Crystals with the rock-salt structure compared by density, maximum zone-centre phonon frequency without LO shift and lattice parameter a

This table covers 16 crystals with the rock-salt structure. Its columns give the density, maximum zone-centre phonon frequency without LO shift and lattice parameter a, computed with PET-OMat-S using UPET.

| crystal | density (g/cm³) | max. phonon at Γ, no LO shift (cm⁻¹) | a (Å) |
|---|---|---|---|
| ZrS | 5.73 | 208.5 | 5.23 |
| InTe | 6.46 | 67.1 | 6.29 |
| InC | 7.56 | 369.5 | 4.81 |
| ZrO | 7.30 | 384.8 | 4.60 |
| ZnTe | 6.62 | 41.7 | 5.78 |
| MgSn | 4.40 | 201.9 | 6.00 |
| LiI | 4.08 | 120.3 | 6.02 |
| TmP | 7.61 | 213.6 | 5.59 |
| InS | 5.29 | 112.9 | 5.69 |
| NdS | 6.15 | 258.2 | 5.75 |
| CaS | 2.56 | 216.8 | 5.72 |
| TmSb | 8.35 | 130.3 | 6.14 |
| ErP | 7.44 | 208.4 | 5.61 |
| PdTe | 8.89 | 129.1 | 5.59 |
| MnO | 5.12 | 252.5 | 4.51 |
| PbSb | 8.46 | 64.3 | 6.37 |

PbSb has the largest lattice parameter a here, 6.37 Å. MnO has the smallest, 4.51 Å. Now compare the maximum zone-centre phonon frequency without LO shift with the lattice parameter a. Crystals whose maximum zone-centre phonon frequency without LO shift is higher mostly have a smaller lattice parameter a. This is a tendency, not a strict rule. NdS and PdTe break the pattern. The maximum zone-centre phonon frequency without LO shift of NdS is higher: 258.2 cm⁻¹ against 129.1 cm⁻¹. But its lattice parameter a is larger: 5.75 Å against 5.59 Å.